## Table: volume per atom, density and minimum optical phonon frequency of crystals that contain copper

The table lists volume per atom, density and minimum optical phonon frequency for 13 crystals that contain copper. All values were calculated with MACE-MPA-0 in MACE.

```
crystal        structure  volume per atom (Å³)  density (g/cm³)  min. optical phonon at Γ (cm⁻¹)
CoCuMo2             P3m1                  14.0              9.3                             12.8
TiCuPtMo9           P4mm                  15.5             10.4                             37.3
Cu2O        antifluorite                  11.6              6.9                           -237.2
MgCuO2              R-3m                   9.7              5.1                            151.5
NaLiCu2Se2          P4mm                  18.4              4.7                             66.6
GaCoCu2          Heusler                  12.3              8.6                            151.2
Cu2AgSn           P2_1/m                  16.1              9.1                             62.0
InNi2Cu            F-43m                  13.5              9.1                            126.7
LaYCuO4             Aem2                  13.3              6.3                           -134.2
Mg3Cu2O5            Immm                   9.7              4.8                             55.6
CuRh                Cmmm                  13.5             10.2                            -87.5
CoCu2Ag             Pmmm                  13.3              9.2                            104.9
Ti6CoCu            P-6m2                  15.2              5.6                           -116.3
```

MgCuO2 has the highest minimum optical phonon frequency, at 151.5 cm⁻¹. Cu2O has the lowest, at -237.2 cm⁻¹. There is no clear link between minimum optical phonon frequency and volume per atom in these data. In this table, imaginary phonon frequencies are written as negative numbers. If any are present, the structure is not stable in this form.